The table below lists the Poisson's ratios of 13 crystals that contain silicon, calculated with MACE-MPA-0 in MACE. Unlike the other columns, the mean atomic mass is not calculated but simply read off from the formula.

| crystal | structure | Poisson's ratio | mean atomic mass (u) |
|---|---|---|---|
| HfSi2GeO8 | P2_1 | 0.195 | 36.3 |
| W3SiGe5 | Fmm2 | 0.203 | 104.8 |
| YTaSiGe | Pc | 0.276 | 92.6 |
| SiGeSn2O8 | Pmmn | 0.279 | 38.8 |
| Si3GePb2C6 | P31m | 0.306 | 53.6 |
| La2ZnSiO6 | R-3 | 0.314 | 46.7 |
| Si3Ge2SnC2 | P3m1 | 0.316 | 46.5 |
| Ta2VSiC2 | I4mm | 0.319 | 77.5 |
| Si2GeSnC | Cm | 0.325 | 51.9 |
| Pd5Pt3Si4 | P3m1 | 0.344 | 102.5 |
| HfCd4SiO8 | P2/m | 0.349 | 56.0 |
| TiNiSiGe | Pmn2_1 | 0.353 | 51.8 |
| NiIr3Si8 | Pmmm | 0.408 | 71.7 |

Of the crystals in the table, NiIr3Si8 has the highest Poisson's ratio, 0.408, and HfSi2GeO8 the lowest, 0.195. Within this set of crystals, the Poisson's ratio and the mean atomic mass vary without any clear connection between them.